We have now calculated the change in volume per atom and substitution energy for 7 point defects in crystals that contain niobium, using r2SCAN in the unnamed plane-wave code, and the results are collected in the table.

```
crystal    crystal structure                      defect  change in volume (%)  substitution energy (eV)
Nb2C               CdI2 type  Si-doped, cell of 27 atoms                 3.041                     3.241
NbN                  WC type  Sn-doped, cell of 36 atoms                 1.117                     5.428
Ba2NbGaO6             P4/mmm   N-doped, cell of 40 atoms                 0.396                     5.460
TaNb3Al12               P2/m  Ni-doped, cell of 32 atoms                −0.510                     1.120
Ta2Nb4C3                  Cm   W-doped, cell of 27 atoms                −0.785                     0.701
Nb3Te                  Pm-3n  Se-doped, cell of 32 atoms                −0.956                     0.177
Nb                       bcc  Fe-doped, cell of 32 atoms                −1.408                     0.648
```

At the top end of the change in volume per atom column is Si-doped Nb2C (3.041 %), and at the bottom end is Fe-doped Nb (−1.408 %). On the whole, the substitution energy follows the change in volume per atom upward, although some crystals may not fit the trend. A case that breaks the pattern is Si-doped Nb2C next to N-doped Ba2NbGaO6. Its change in volume per atom is larger, 3.041 % compared with 0.396 %, and still its substitution energy is lower, 3.241 eV compared with 5.460 eV.